# Films that contain titanium: density of states near the Fermi level and work function

The following values of the density of states near the Fermi level and work function refer to 10 films that contain titanium and were obtained from r2SCAN calculations performed with the unnamed code. Relaxation of the crystal structures had been carried out beforehand with PBEsol.

| crystal | crystal structure | film | DOS within 0.2 eV of the Fermi level (states/eV per atom) | work function (eV) |
|---|---|---|---|---|
| LaTiGe2(001) | Cmcm | 8.3 Å | 0.993 | 3.390 |
| TiCoMo(010) | Ima2 | 11.7 Å | 1.100 | 3.647 |
| Ti2CN(010) | C2/m | 4.5 Å | 0.351 | 3.717 |
| ZrHfTi2N2(100) | Cmmm | 3.5 Å | 0.762 | 3.775 |
| TiSiGe(100) | Fdd2 | 3.7 Å | 0.534 | 3.954 |
| ZrTiSi4(110) | F222 | 8.5 Å | 0.535 | 3.983 |
| TiWC2(11-20) | R-3m | 6.1 Å | 0.402 | 4.178 |
| TiTaSi4(110) | F222 | 6.2 Å | 0.596 | 4.245 |
| TiGaNi(10-10) | P-62m | 5.8 Å | 0.945 | 4.317 |
| TiNiSi(100) | Pnma | 6.1 Å | 0.582 | 4.657 |

No consistent relation between the work function and the density of states near the Fermi level can be seen in these data.